## Calculated net spin moments per atom for crystals that contain fluorine

r2SCAN calculations in VASP 6.6.1 gave the net spin moments per atom listed here for 6 crystals that contain fluorine. The structures were relaxed beforehand with PBE+U, a different method. The mean atomic mass follows from the formula alone and was not calculated.

```
crystal	structure	mean atomic mass (u)	net moment per atom (μB)
CsCoAgF4	P2_1/c	53.7	0.4
CoCu3F6	P2_1/c	36.4	0.0
CsScFe2F10	Pmma	34.3	0.0
Ca2VO3F	P4/nmm	28.3	0.0
Li3V2AgF12	P1	25.5	0.1
Li2CrF6	P4_2/mnm	20.0	0.2
```

There is no clear link between mean atomic mass and net spin moment per atom here.